## Calculated mean nearest-neighbour distance and formation energy for crystals that contain zinc

For 9 crystals that contain zinc we calculated the mean nearest-neighbour distance and formation energy with MACE-MPA-0+D3(BJ) in MACE 0.3.16, and the table collects the results. The mean atomic mass is not a calculated result. It follows directly from the formula.

```
crystal	mean atomic mass (u)	mean nearest-neighbour distance (Å)	formation energy (eV/atom)
MgZnO2 (R-3m)	30	2.121	-2.227
MgZnO2 (C2/m)	30	2.115	-2.233
Mg3ZnSeS3 (Amm2)	39	2.405	-1.277
Mg2ZnCdCl8 (P-1)	42	2.505	-1.684
Zn5CdS6 (P3m1)	53	2.342	-0.823
MgZn2Se3 (P3m1)	65	2.477	-0.862
Zn2Cd2Te3Se (Fmm2)	102	2.597	-0.420
MgZnCd2Te4 (Cm)	103	2.738	-0.461
ZnHgSe2 (P6_3mc)	106	2.512	-0.410
```

- Roughly speaking, the crystals that have the higher mean atomic mass are also the ones with the higher formation energy, though there are exceptions.
- Not every pair fits. For Mg2ZnCdCl8 the mean atomic mass is 42 u and for Mg3ZnSeS3 it is 39 u, so Mg2ZnCdCl8 is ahead there. Its formation energy, however, is lower: −1.684 eV/atom for Mg2ZnCdCl8, −1.277 eV/atom for Mg3ZnSeS3.
- The formation energy is highest for ZnHgSe2 (−0.410 eV/atom) and lowest for MgZnO2 (C2/m) (−2.233 eV/atom).